Calculated elastic constant C12 and shear modulus of crystals of space group P4mm

This table covers 8 crystals of space group P4mm. The columns give elastic constant C12 and shear modulus, calculated with PET-OMAD-S in UPET. The mean atomic mass follows directly from the formula. It was not calculated.

| crystal | C12 (GPa) | mean atomic mass (u) | shear modulus (GPa) |
|---|---|---|---|
| BaHfAg2Sb4 | 57 | 127.33 | 24.8 |
| La2Al6AgAu | 57 | 74.46 | 39.4 |
| Hf2Si2PBr | 84 | 87.34 | 82.5 |
| Ti2Nb2CN3 | 236 | 41.95 | 160.1 |
| Hf2Nb2CN3 | 224 | 74.60 | 158.3 |
| Hf2Si2PCl | 91 | 79.93 | 82.1 |
| Zr2Nb2CN3 | 226 | 52.79 | 144.7 |
| Ba2ScVN4 | 132 | 53.32 | 40.9 |

Where the elastic constant C12 is higher, the shear modulus is mostly higher too. Ba2ScVN4 does not follow this. Its elastic constant C12 is higher than that of Hf2Si2PBr, 132 GPa against 84 GPa. Yet its shear modulus is lower: 40.9 GPa against 82.5 GPa. The series Ti2Nb2CN3 236 GPa, Zr2Nb2CN3 226 GPa, Hf2Nb2CN3 224 GPa replaces one element by the next one down its group. The elastic constant C12 decreases at each step. These calculations do not show whether all of these crystals can be made. Some exist only on paper.